## Calculated band gap, elastic constant C44, density and elastic constant C12 for crystals that contain fluorine

This table covers 11 crystals that contain fluorine. The columns give band gap, elastic constant C44, density and elastic constant C12, calculated with PBEsol using the unnamed code.

```
crystal,structure,band gap (eV),C44 (GPa),density (g/cm³),C12 (GPa)
CaSiF6,Fm-3m,7.5,11.72,2.48,14.81
NaLi4F5,I4/mmm,7.8,44.67,2.65,30.44
Rb4VGaF12,P-3m1,1.2,1.80,3.72,13.52
Rb4NbGaF12,P-3m1,3.4,1.62,3.83,13.67
BaCa2F6,P-3m1,6.8,39.30,4.01,58.04
Rb4TaGaF12,P-3m1,4.3,1.60,4.28,13.64
BaAlBO3F2,P-62c,6.3,40.92,4.54,78.70
LiTaF3,P6_3/mmc,0.0,3.78,4.75,49.93
BaInBO3F2,P-62c,3.7,31.81,5.52,83.00
CaMgBiF,P4/nmm,0.6,21.26,5.53,24.78
SrReF6,R-3m,1.6,15.74,5.98,63.13
```

- The elastic constant C44 and the elastic constant C12 tend to rise together.
- NaLi4F5 and BaInBO3F2 go against the tendency. The elastic constant C44 is higher for NaLi4F5, at 44.67 GPa against 31.81 GPa. Its elastic constant C12 is still lower, at 30.44 GPa against 83.00 GPa.
- Each step down the group in Rb4VGaF12 1.80 GPa, Rb4NbGaF12 1.62 GPa, Rb4TaGaF12 1.60 GPa brings a drop in the elastic constant C44.

With PBEsol, calculated band gaps tend to be smaller than measured ones.